# Calculated density of states near the Fermi level and change in volume per atom for point defects in crystals that contain zirconium

The table lists 19 point defects in crystals that contain zirconium with their density of states near the Fermi level and change in volume per atom. All values were calculated with PBE in Quantum ESPRESSO.

```
crystal     crystal structure                                               defect  DOS within 0.4 eV of the Fermi level (states/eV per atom)  change in volume (%)
Zr2Hf3C5                 R-3m                                                20% P                                                       0.18                  7.86
Zr3CN2                   C2/m                            P-doped, cell of 24 atoms                                                       0.31                  3.49
Zr2HfCN2                 Imm2                                               10% Cl                                                       0.29                  3.27
ZrVCN                    P3m1                                              11.1% P                                                       0.65                  3.00
Zr2Ni                  I4/mcm                                               25% Pt                                                       1.20                  2.82
Zr3O                     R-3c                            C-doped, cell of 32 atoms                                                       0.66                  0.64
ZrN                    I4/mmm    12.5% C, −0.75% biaxial strain in the (001) plane                                                       0.31                  0.50
Zr                       Cmcm  3.12% Ca, −1.5% biaxial strain in the (10-10) plane                                                       1.11                  0.48
ZrHf                     R-3m                                               25% Sc                                                       1.51                  0.35
ZrHfTaN3                 P3m1                                              16.7% O                                                       0.36                  0.30
ScZr3N4                 Pm-3m                            O-doped, cell of 32 atoms                                                       0.31                  0.07
ZrTiN                    Cmmm                                              12.5% O                                                       0.56                 -0.06
Zr6CuBi2                P-62m                                             16.7% Hf                                                       0.79                 -0.30
Zr2AlN               P6_3/mmc                                                25% O                                                       0.43                 -0.35
ZrW2              cubic Laves                            V-doped, cell of 24 atoms                                                       0.55                 -0.69
ZrHfCN                 P4/mmm                           Ti-doped, cell of 32 atoms                                                       0.24                 -0.85
MgZrCu2C2              P4/mmm                                                25% N                                                       0.42                 -1.29
Zr2TiPtSi4                 Pm                                               25% Zn                                                       0.47                 -1.43
ZrS                      Pmmn        25% Hf, +1% biaxial strain in the (100) plane                                                       0.60                 -1.55
```

Zr2Hf3C5 with 20% P has the largest change in volume per atom in the table, at 7.86 %. ZrS with 25% Hf has the smallest change in volume per atom, at -1.55 %. Knowing the density of states near the Fermi level of a crystal here does not help to guess its change in volume per atom. For the 6 crystals that contain carbon, the change in volume per atom averages 2.58 %. For all the others it averages 0.06 %.